For 7 point defects in crystals that contain nitrogen, gap between filled and empty levels and maximum atomic spin moment were computed using r2SCAN+D3(BJ)-ATM in the unnamed code, and the results are collected below. Before these calculations, all structures had been relaxed using PBE.

\begin{tabular}{lrrrr}
\hline
crystal & crystal structure & defect & gap between filled and empty levels (eV) & max. spin moment of an atom (μB) \\
\hline
TaNbAl2N4O2 & P1 & Al vacancy (site 1 of 2), cell of 29 atoms & 0.00 & 0.646 \\
Al2Ga3In3N8 & Cm & Ga vacancy (site 2 of 3), cell of 31 atoms & 0.28 & 0.564 \\
Si5GeN8 & I-4 & Si vacancy (site 2 of 2), cell of 27 atoms & 0.42 & 0.465 \\
Y2Al2GaInN6 & P1 & 16.7\% Ti & 0.00 & 0.413 \\
Mg2SiSnN4 & I-4 & C-doped, cell of 40 atoms & 1.10 & 0.400 \\
InN & wurtzite & Ge-doped, cell of 36 atoms & 0.00 & 0.194 \\
YInN2 & Imm2 & Cd-doped, cell of 32 atoms & 0.00 & 0.140 \\
\hline
\end{tabular}

The maximum atomic spin moment and the gap between filled and empty levels do not follow each other in any clear way here. Mean maximum atomic spin moment: 0.541 μB for the 3 crystals that contain aluminium, 0.300 μB for all others. Between Cd-doped YInN2 (0.140 μB) and the Al vacancy in TaNbAl2N4O2 (0.646 μB) lies the whole spread of maximum atomic spin moment in this table.